**Refractive index, volume per atom and maximum zone-centre phonon frequency without LO shift for a set of crystals of space group Cmmm**

This table covers 6 crystals of space group Cmmm. The columns give refractive index, volume per atom and maximum zone-centre phonon frequency without LO shift, calculated with PBEsol using Quantum ESPRESSO.

```
crystal,long-wavelength refractive index,volume per atom (Å³),"max. phonon at Γ, no LO shift (cm⁻¹)"
ZnCdF4,1.62,13.398,484.35
ZrGeO4,2.22,11.132,779.27
ZrHfO4,2.21,12.590,785.32
ZrHf2TiO8,2.33,11.978,789.02
ZrGe3O8,2.18,10.281,814.96
SiGe3O8,2.04,8.977,845.00
```

As a tendency, a larger volume per atom goes with a lower maximum zone-centre phonon frequency without LO shift. ZrHfO4 and ZrGeO4 go against the tendency. The volume per atom is larger for ZrHfO4, at 12.590 Å³ against 11.132 Å³. Its maximum zone-centre phonon frequency without LO shift is still higher, at 785.32 cm⁻¹ against 779.27 cm⁻¹. Of all entries, ZnCdF4 has the largest volume per atom (13.398 Å³). SiGe3O8 has the smallest (8.977 Å³).